For 11 crystals that contain sodium, band gaps were calculated with LDA in SIESTA 5.4.2, and the table gives the results. The structures used here had been relaxed with r2SCAN. The mean atomic masses are fixed by the formulas and were not calculated.

```json
[
  {"crystal": "NaSbS2 (C2/m)", "band gap (eV)": 0.295, "mean atomic mass (u)": 52.2},
  {"crystal": "NaHf2AlO6 (P4/mmm)", "band gap (eV)": 0.000, "mean atomic mass (u)": 50.3},
  {"crystal": "Na2ZnSiO4 (C222_1)", "band gap (eV)": 3.215, "mean atomic mass (u)": 25.4},
  {"crystal": "Na3BiO4 (I-42m)", "band gap (eV)": 1.533, "mean atomic mass (u)": 42.7},
  {"crystal": "Na2CdSiO4 (C222_1)", "band gap (eV)": 2.355, "mean atomic mass (u)": 31.3},
  {"crystal": "NaPO3 (R-3c)", "band gap (eV)": 3.393, "mean atomic mass (u)": 20.4},
  {"crystal": "NaSrNbBiO6 (F-43m)", "band gap (eV)": 0.000, "mean atomic mass (u)": 50.8},
  {"crystal": "NaLiSiH6 (F-43m)", "band gap (eV)": 1.193, "mean atomic mass (u)": 7.1},
  {"crystal": "BaNaNbBiO6 (F-43m)", "band gap (eV)": 0.000, "mean atomic mass (u)": 55.8},
  {"crystal": "Na3SbO4 (P-43n)", "band gap (eV)": 2.324, "mean atomic mass (u)": 31.8},
  {"crystal": "NaSn2As2 (R-3m)", "band gap (eV)": 0.000, "mean atomic mass (u)": 82.1}
]
```

A larger band gap tends to go with a lower mean atomic mass, with some exceptions. The tendency fails for Na2CdSiO4 and NaLiSiH6: band gap 2.355 eV against 1.193 eV, mean atomic mass 31.3 u against 7.1 u. The crystal with the larger band gap, Na2CdSiO4, has the higher mean atomic mass. Averaged over the 3 crystals that contain silicon, the band gap is 2.254 eV, against 0.943 eV for the rest.